### Calculated densities of states near the Fermi level of crystals that contain lead

Calculations with r2SCAN in VASP give the densities of states near the Fermi level of the 8 crystals that contain lead collected in the table. The calculations use structures that had previously been relaxed with PBEsol. Unlike the other columns, the mean atomic mass was not calculated but taken from the formula.

| crystal | mean atomic mass (u) | DOS within 0.2 eV of the Fermi level (states/eV per atom) |
|---|---|---|
| CdSnPbS3 (I4mm) | 89.1 | 0.03 |
| SnPbSeS (P3m1) | 109.2 | 0.04 |
| CoPb3S4 (Cmmm) | 101.1 | 0.18 |
| Si3Ge2PbC2 (Pmm2) | 57.6 | 0.18 |
| Hg2Pb3Te5 (C2/m) | 166.1 | 0.24 |
| Si2SnPbC2 (P3m1) | 67.7 | 0.29 |
| Gd2Pd2Pb (P4/mbm) | 146.9 | 0.50 |
| CaNi4Si2Pb (P-6m2) | 67.3 | 0.63 |

The density of states near the Fermi level ranges from 0.03 states/eV per atom for CdSnPbS3 to 0.63 states/eV per atom for CaNi4Si2Pb. The mean atomic mass and the density of states near the Fermi level of these crystals do not appear to be related in any clear way. Dividing the table into the 3 crystals that contain sulfur and those that do not gives mean density of states near the Fermi level values of 0.08 states/eV per atom and 0.37 states/eV per atom respectively. A similar mean atomic mass does not mean a similar density of states near the Fermi level. For Si2SnPbC2 the values are 67.7 u and 0.29 states/eV per atom, for CaNi4Si2Pb they are 67.3 u and 0.63 states/eV per atom.

The calculations leave open whether each of these crystals can be made, and some of them have so far existed only on paper.